### A table of mean nearest-neighbour distance, effective electron mass, density and minimum direct gap for crystals of space group R-3m that contain phosphorus

For this exercise we took 9 crystals of space group R-3m that contain phosphorus and calculated their mean nearest-neighbour distance, effective electron mass, density and minimum direct gap with PBE, using VASP. The results are in the table.

```
crystal  mean nearest-neighbour distance (Å)  electron mass (mₑ)  density (g/cm³)  minimum direct gap (eV)
K4BeP2                                  2.75                 0.3             1.65                    1.171
Mg2PBr                                  2.69                 0.3             3.03                    1.394
Mn2PI                                   2.60                 0.6             5.50                    0.773
Mn2PBr                                  2.55                 0.7             4.87                    0.938
Mn2PCl                                  2.51                 0.8             4.10                    1.017
Mn2PF                                   2.43                 0.8             4.45                    0.975
InP                                     2.41                 0.1             4.54                    0.437
BP                                      1.87                 0.4             2.94                    2.434
Al3P3N8                                 1.76                 0.3             4.00                    0.562
```

Looking down the minimum direct gap column, we found the largest value for BP (2.434 eV) and the smallest for InP (0.437 eV). When we sorted the crystals by density, the minimum direct gap mostly went the other way: where the density was higher, the minimum direct gap was usually smaller.

Not all crystals followed this. Compared with InP, Mn2PI had a higher density, 5.50 g/cm³ against 4.54 g/cm³, and still a larger minimum direct gap, 0.773 eV against 0.437 eV. The tendency did not hold for Mn2PBr and Al3P3N8 either. Although Mn2PBr had a higher density (4.87 g/cm³, compared with 4.00 g/cm³ for Al3P3N8), its minimum direct gap (0.938 eV) was larger than that of Al3P3N8 (0.562 eV). The volumes we obtained with PBE were likely to be a little larger than measured ones, so the densities were likely a little too low.